# Defect formation energy and gap between filled and empty levels for a set of tellurium vacancies in crystals that contain selenium

Below are 9 tellurium vacancies in crystals that contain selenium with their defect formation energy and gap between filled and empty levels. The values come from calculations with PBE, run in SIESTA 5.4.2.

```
crystal        crystal structure                                                             defect  defect formation energy (eV)  gap between filled and empty levels (eV)
Zn4TeSe2S                   P3m1                                       Te vacancy, cell of 31 atoms                          3.01                                       1.0
Zn4Te2SeS                   P3m1                         Te vacancy (site 1 of 2), cell of 31 atoms                          2.94                                       0.7
Zn2TeSe                     P3m1                         Te vacancy (site 2 of 3), cell of 35 atoms                          2.54                                       0.8
Cd4Te2SeS                   P3m1                         Te vacancy (site 1 of 2), cell of 31 atoms                          2.45                                       0.6
Ge7Te4SeS2                    Cm                         Te vacancy (site 4 of 4), cell of 41 atoms                          2.42                                       0.3
ScBi2SbTe4Se2                  –  Te vacancy (next to 3 Bi, 2 Sb and 1 Sc), sheet, cell of 19 atoms                          2.00                                       0.0
Sb4Te5Se                      Cm                         Te vacancy (site 5 of 5), cell of 29 atoms                          1.57                                       0.3
GeSb2Te3Se                     –        Te vacancy (next to 3 Ge and 3 Sb), sheet, cell of 27 atoms                          1.49                                       0.4
Bi2Sb2Te3Se3                   –                 Te vacancy (next to 3 Bi), sheet, cell of 19 atoms                          1.14                                       0.2
```

Crystals with a higher defect formation energy mostly have a larger gap between filled and empty levels. One exception is the Te vacancy in ScBi2SbTe4Se2. It has a higher defect formation energy than the Te vacancy in GeSb2Te3Se (2.00 eV against 1.49 eV), but a smaller gap between filled and empty levels (0.0 eV against 0.4 eV). The largest value of the defect formation energy is 3.01 eV, for the Te vacancy in Zn4TeSe2S. The smallest is 1.14 eV, for the Te vacancy in Bi2Sb2Te3Se3. The 4 crystals that contain antimony have a mean defect formation energy of 1.55 eV. The others have a mean of 2.67 eV. We treat neutral defects only. The energies assume exchange of atoms with the pure elements.